## Longitudinal speed of sound, density and mean nearest-neighbour distance for a set of crystals of space group Amm2

Using MACE with MACE-MPA-0+D3(BJ), we calculated the longitudinal speed of sound, density and mean nearest-neighbour distance of 9 crystals of space group Amm2. The results are tabulated here. Mean atomic mass is derived from composition, not from the calculations.

\begin{tabular}{lrrrr}
\hline
crystal & longitudinal speed of sound (km/s) & mean atomic mass (u) & density (g/cm³) & mean nearest-neighbour distance (Å) \\
\hline
Mg3CdO4 & 6.00 & 31.2 & 3.8 & 1.989 \\
Sc4ZrHfO10 & 7.34 & 38.1 & 4.6 & 2.047 \\
KScSn2O6 & 6.43 & 41.7 & 5.1 & 2.103 \\
KScHf2O6 & 5.99 & 53.7 & 6.5 & 2.093 \\
AlIn3O4 & 4.78 & 54.4 & 5.3 & 2.016 \\
GaIn3P4 & 5.06 & 67.3 & 4.6 & 2.469 \\
GaIn3As2P2 & 4.47 & 78.2 & 5.0 & 2.504 \\
In4AsP3 & 4.58 & 78.4 & 4.9 & 2.571 \\
GaIn3As4 & 4.01 & 89.2 & 5.4 & 2.563 \\
\hline
\end{tabular}

A higher mean atomic mass mostly goes with a lower longitudinal speed of sound, though not in every case. For Sc4ZrHfO10 and Mg3CdO4, the trend is reversed: 38.1 u against 31.2 u in mean atomic mass, but 7.34 km/s against 6.00 km/s in longitudinal speed of sound, so the longitudinal speed of sound of Sc4ZrHfO10 is higher. The 5 crystals that contain indium have a mean longitudinal speed of sound of 4.58 km/s, the others 6.44 km/s.